# Calculated electron affinity, band gap and ionisation energy for films with (110) faces

I calculated the electron affinity, band gap and ionisation energy of 10 films with (110) faces with PBEsol, using CP2K, and the values are collected in the table below. Before these calculations I had relaxed the crystal structures with PBE.

```
crystal           crystal structure    film  electron affinity (eV)  band gap (eV)  ionisation energy (eV)
AgIO4(110)                    I-42m  11.1 Å                    6.35            0.5                    6.85
InAlN2(110)                   I-42d   8.4 Å                    4.48            0.8                    5.30
InP(110)                zinc blende  12.6 Å                    4.36            1.0                    5.32
MgZnCd2S2O2(110)               Amm2   8.7 Å                    4.43            1.2                    5.59
AgBiO2(110)                  Pmc2_1  10.6 Å                    2.87            1.5                    4.34
LiInTe2(110)                  I-42d   6.9 Å                    3.83            1.6                    5.43
In2AsP(110)                   I-42d   4.3 Å                    3.56            1.7                    5.25
CsH(110)                  CsCl type  10.9 Å                    0.53            2.3                    2.80
BN(110)                 zinc blende   5.1 Å                    4.01            2.5                    6.48
SiO2(110)                    C222_1   4.4 Å                    3.05            5.3                    8.36
```

There is a loose tendency for crystals with a larger band gap to have a smaller electron affinity. BN(110) and AgBiO2(110) don't fit the trend. Although BN(110) has the larger band gap (2.5 eV versus 1.5 eV), its electron affinity is larger: 4.01 eV against 2.87 eV. I get the largest band gap for SiO2(110) (5.3 eV) and the smallest band gap for AgIO4(110) (0.5 eV).